Computed Young's modulus, elastic constant C44 and volume per atom for a set of crystals that contain molybdenum

We calculate the Young's modulus, elastic constant C44 and volume per atom of 14 crystals that contain molybdenum with MACE-MPA-0, using MACE 0.3.16, and collect the results in the table below.

```
crystal             Young's modulus (GPa)  C44 (GPa)  volume per atom (Å³)
Cs2MoCl6 (Fm-3m)                     8.52        3.1                  34.8
MoPb2 (P6_422)                      81.11       36.1                  22.6
NbMo3 (Pm-3n)                       72.81        9.7                  17.0
FePt2Mo (P4/mmm)                   314.12      139.6                  14.8
MnAl2Mo3 (P4mm)                    192.66       74.3                  14.6
Ga2Fe3Mo3 (R-3m)                   145.49       48.8                  13.6
WMoSi4 (I4_1/amd)                  460.63      169.4                  13.5
TiAl3Co3Mo (R-3m)                  158.52       48.9                  13.2
Mo2N (P-31m)                       227.11       96.6                  12.4
RuMoSiC (P3m1)                     224.07       66.8                  11.9
CrMoN (P4/nmm)                     242.32       65.8                  10.8
HfTi2MoN4 (P4/mmm)                 270.46       60.6                  10.4
HfW3Mo2N6 (P-3m1)                  470.11      183.3                  10.3
VMo3N4 (P6_3/mmc)                  449.93      172.4                   9.7
```

The elastic constant C44 is highest for HfW3Mo2N6, at 183.3 GPa, and lowest for Cs2MoCl6, at 3.1 GPa. Sort the table by elastic constant C44, and the Young's modulus mostly increases along with it. Compare MnAl2Mo3 and HfTi2MoN4: the elastic constant C44 is 74.3 GPa for MnAl2Mo3 and 60.6 GPa for HfTi2MoN4, while the Young's modulus is 192.66 GPa and 270.46 GPa. So MnAl2Mo3 has the higher elastic constant C44 but a lower Young's modulus.